Using SIESTA 5.4.2 at the PBE level, the volume per atom and density of states near the Fermi level were obtained for 6 crystals of space group R32 that contain tin. They are listed below.

| crystal | volume per atom (Å³) | DOS within 0.2 eV of the Fermi level (states/eV per atom) |
|---|---|---|
| BaLaSn2O6 | 15.4 | 0.110 |
| Ta3Nb3Sn2 | 18.9 | 1.303 |
| Zn5Sn | 18.0 | 0.262 |
| SrLaSn2O6 | 14.9 | 0.115 |
| Au5Sn | 18.7 | 0.282 |
| CaLaSn2O6 | 14.6 | 0.121 |

On the whole, the volume per atom is larger where the density of states near the Fermi level is higher. The tendency does not hold for CaLaSn2O6 and BaLaSn2O6. Although CaLaSn2O6 has the higher density of states near the Fermi level of the two (0.121 states/eV per atom, 0.110 states/eV per atom), its volume per atom of 14.6 Å³ is smaller than the 15.4 Å³ of BaLaSn2O6. The volume per atom ranges from 14.6 Å³ for CaLaSn2O6 to 18.9 Å³ for Ta3Nb3Sn2.

Densities from PBE are usually a little low, because the volumes it gives are slightly larger than measured. Calculations of this kind do not show whether all of these crystals can be made, and some exist only on paper.